**Maximum atomic spin moment and maximum gap near the Fermi level computed for cadmium-doped crystals**

What follows are calculated maximum atomic spin moment and maximum gap near the Fermi level for 9 cadmium-doped crystals. I did the calculations in GPAW 26.7.0 at the PBE level.

| crystal | crystal structure | defect | max. spin moment of an atom (μB) | max. gap near the Fermi level (eV) |
|---|---|---|---|---|
| Al2O3 | R-3c | Cd-doped, cell of 40 atoms | 0.10 | 4.651 |
| NaF | rock salt | Cd-doped, cell of 32 atoms | 0.24 | 4.125 |
| Na6BrCl5 | Cmmm | Cd-doped, cell of 24 atoms | 0.24 | 2.790 |
| Li2S | antifluorite | Cd-doped, cell of 48 atoms | 0.16 | 2.711 |
| GaIn3Se2S2 | Pm | Cd-doped, cell of 32 atoms | 0.08 | 1.277 |
| Ga4In2SeS5 | – | Cd-doped, sheet, cell of 36 atoms | 0.09 | 1.164 |
| MnS | R-3m | Cd-doped, cell of 28 atoms | 4.07 | 0.772 |
| InBr | Cmcm | Cd-doped, cell of 24 atoms | 0.16 | 0.439 |
| Cs6InAs3 | P2_1/m | Cd-doped, cell of 40 atoms | 0.10 | 0.403 |

There is no pattern I can make out linking maximum atomic spin moment to maximum gap near the Fermi level for these crystals.